# Crystals that contain strontium, formation energy, band gap and mean nearest-neighbour distance from calculation

The table lists the formation energy, band gap and mean nearest-neighbour distance of 12 crystals that contain strontium, calculated with PBE in VASP.

| crystal | formation energy (eV/atom) | band gap (eV) | mean nearest-neighbour distance (Å) |
|---|---|---|---|
| SrZrO3 (P4mm) | -3.2776 | 3.35 | 2.187 |
| SrBiClO2 (Cmcm) | -2.0313 | 3.33 | 2.496 |
| Sr4ZrSn3O12 (P4/m) | -2.4974 | 2.61 | 2.186 |
| Sr2In2O5 (Ima2) | -2.1111 | 0.99 | 2.189 |
| SrHgTeO (Cmcm) | -1.0607 | 0.16 | 2.543 |
| SrSi2 (P4_332) | -0.3611 | 0.00 | 2.692 |
| SrAu2As2 (P4/nmm) | -0.5143 | 0.00 | 2.796 |
| Sr3Mo2O7 (I4/mmm) | -2.4728 | 0.00 | 2.147 |
| SrGaSi (Pmma) | -0.4272 | 0.00 | 2.718 |
| BaSrCuO3 (Imm2) | -1.9907 | 0.00 | 2.182 |
| SrPdPt (P-4m2) | -0.7377 | 0.00 | 2.945 |
| Sr2HfRuO6 (P4/mbm) | -2.5996 | 0.00 | 2.148 |

Crystals with a higher formation energy tend to have a larger mean nearest-neighbour distance. For SrSi2 and SrPdPt the trend does not hold: SrSi2 has the higher formation energy (-0.3611 eV/atom, -0.7377 eV/atom for SrPdPt), and its mean nearest-neighbour distance of 2.692 Å is smaller than the 2.945 Å of SrPdPt. The mean nearest-neighbour distance ranges from 2.147 Å for Sr3Mo2O7 to 2.945 Å for SrPdPt.